### Crystals of four elements and their computed minimum direct gaps

For 17 crystals of four elements, we calculated minimum direct gaps with PBE as implemented in Quantum ESPRESSO 7.5, and the results are collected below. The geometries come from an earlier relaxation with PBEsol. The formula alone gives the mean atomic mass, so that column does not depend on the calculations.

| crystal | structure | mean atomic mass (u) | minimum direct gap (eV) |
|---|---|---|---|
| YSc2In2N5 | R-3m | 47.8 | 1.20 |
| Y2ZrPbO6 | R32 | 57.2 | 1.99 |
| CrW2MoO12 | Imm2 | 44.2 | 0.43 |
| BaSrZr2O6 | Amm2 | 50.3 | 3.58 |
| Y2Sc2InN5 | R-3m | 45.3 | 1.22 |
| HfSiSnO6 | P2 | 46.8 | 3.55 |
| Mg3Hg2SeS4 | R3m | 68.1 | 0.26 |
| Ca2ZrHfO6 | I4/m | 44.6 | 4.04 |
| AlInAsP | R3m | 61.9 | 0.80 |
| Mg2ZrHfO6 | I4/m | 41.4 | 2.13 |
| Hf2Sn2SeS7 | P1 | 74.8 | 0.32 |
| BaCaHf2O6 | P4/mmm | 63.0 | 3.99 |
| Sc2ZnSnO6 | P-6m2 | 37.0 | 0.61 |
| LiCuB2C2 | P-3m1 | 19.4 | 1.05 |
| Sr2ZrHfO6 | I4/m | 54.1 | 4.01 |
| SiGeSn2O8 | I-4 | 38.8 | 1.69 |
| Sr2ZrTiO6 | I4/m | 41.0 | 2.80 |

For these crystals, the mean atomic mass does not follow the minimum direct gap in any consistent way. Averaged over the 11 crystals that contain oxygen, the minimum direct gap is 2.62 eV, compared with 0.81 eV for the rest.

The largest minimum direct gap in the table belongs to Ca2ZrHfO6 (4.04 eV), the smallest to Mg3Hg2SeS4 (0.26 eV). Look at Mg2ZrHfO6 2.13 eV, Ca2ZrHfO6 4.04 eV, Sr2ZrHfO6 4.01 eV: a single element moves down its group, yet the minimum direct gap follows no steady trend.